This section reports calculated density and effective electron mass for 19 crystals of space group Cm. All values were obtained with r2SCAN as implemented in the unnamed plane-wave code.

```
crystal        density (g/cm³)  electron mass (mₑ)
Cs4GeSnICl11             3.480               0.598
Al5GaAs3P2N              3.539               0.165
NbVO5                    4.052               1.556
Al4Si2GeSnO14            4.063               0.474
Mg4BeCdTe6               4.266               0.188
Al3InSbAs3               4.370               0.107
Al5Ga3Sb4As4             4.419               0.202
MgCu2SiSe3S              4.426               0.190
Mg3Be2CdTe6              4.475               0.198
AlGaSbAs                 4.712               0.068
In4Te5S                  5.209               0.147
Sc2Zn2GaInO8             5.227               0.287
AlGaIn2Sb3As             5.245               0.037
Ga3InSbAs3               5.435               0.028
Al2Ga3InN6               5.468               0.214
AlGa2InO6                5.676               0.284
AlIn7N8                  6.589               0.059
Sc2GaIn2N5               6.624               0.219
Gd3GaO6                  7.048               0.433
```

No clear relation between the effective electron mass and the density can be seen in this table. The 9 crystals that contain indium have a mean density of 5.538 g/cm³, compared with 4.448 g/cm³ for the remaining ones. Of the crystals in the table, Gd3GaO6 has the highest density at 7.048 g/cm³, and Cs4GeSnICl11 the lowest at 3.480 g/cm³.

Whether all of these crystals can actually be prepared is not determined by the calculations, and several of them exist only on paper.